## The calculated distance to the site's neighbours and change in volume per atom of a set of nitrogen-doped crystals that contain oxygen

Using SevenNet-0 in SevenNet 0.13.0, we calculated the distance to the site's neighbours and change in volume per atom of 14 nitrogen-doped crystals that contain oxygen, and the results are collected in the table below.

| crystal | crystal structure | defect | mean distance to neighbours (Å) | change in volume (%) |
|---|---|---|---|---|
| La2O3 | C2/m | N-doped, −4.5% biaxial strain in the (11-20) plane, cell of 25 atoms | 2.884 | 0.66 |
| Mg5ZnO6 | C2/m | N-doped, cell of 24 atoms | 2.132 | 1.20 |
| LiCrO2 | C2/m | N-doped, cell of 32 atoms | 2.128 | 0.56 |
| ZrHf3O8 | Amm2 | N-doped, cell of 24 atoms | 2.100 | 0.18 |
| GaInO3 | R-3 | N-doped, cell of 40 atoms | 2.100 | 0.71 |
| GeSn3O8 | Pmmm | N-doped, cell of 24 atoms | 2.093 | 1.11 |
| PbTiO3 | Cmm2 | N-doped, +1% biaxial strain in the (110) plane, cell of 30 atoms | 1.974 | 0.11 |
| Al4SnO8 | C2/m | N-doped, cell of 39 atoms | 1.961 | 0.96 |
| TiO2 | Pbcn | N-doped, cell of 24 atoms | 1.948 | 0.99 |
| CaNi4O8 | R-3m | N-doped, cell of 26 atoms | 1.919 | 0.81 |
| ReWO6 | Pmma | N-doped, cell of 32 atoms | 1.875 | 0.43 |
| Ba2SiO4 | Pnma | N-doped, cell of 28 atoms | 1.742 | 0.79 |
| KO | P-62m | N-doped, cell of 36 atoms | 1.333 | 2.45 |
| MnHO2 | P2_1/c | N-doped, cell of 32 atoms | 1.070 | -0.83 |

As far as this table goes, the change in volume per atom and the distance to the site's neighbours seem to be unrelated. No crystal in the table has a distance to the site's neighbours above that of N-doped La2O3, which comes to 2.884 Å, and none falls below that of N-doped MnHO2, at 1.070 Å.